The following table contains calculated values: the band gaps of 7 crystals that contain selenium, obtained with GLLB-SC in GPAW. The calculations use structures that had previously been relaxed with r2SCAN. The column with the mean atomic mass requires no calculation, since it is determined by the formula alone.

| crystal | band gap (eV) | mean atomic mass (u) |
|---|---|---|
| Pb2TeSe (Pm) | 1.18 | 155.24 |
| Pb3TeSe2 (C2/m) | 1.13 | 151.19 |
| MgPbTeSe (P3m1) | 1.80 | 109.52 |
| Mg2Cd3Hg3Se8 (P222) | 1.24 | 101.21 |
| Ga2Se3 (Pnma) | 2.29 | 75.27 |
| YSeF (R-3m) | 4.85 | 62.29 |
| Ca2MgSe3 (P-3m1) | 4.24 | 56.90 |

On the whole, the crystals with the larger band gap are those with the lower mean atomic mass. Compare Pb2TeSe with Pb3TeSe2. The band gap is larger for Pb2TeSe (1.18 eV, against 1.13 eV), while the mean atomic mass of Pb2TeSe is higher (155.24 u, against 151.19 u). Separating the 3 crystals that contain lead from the others gives mean band gaps of 1.37 eV and 3.15 eV, respectively.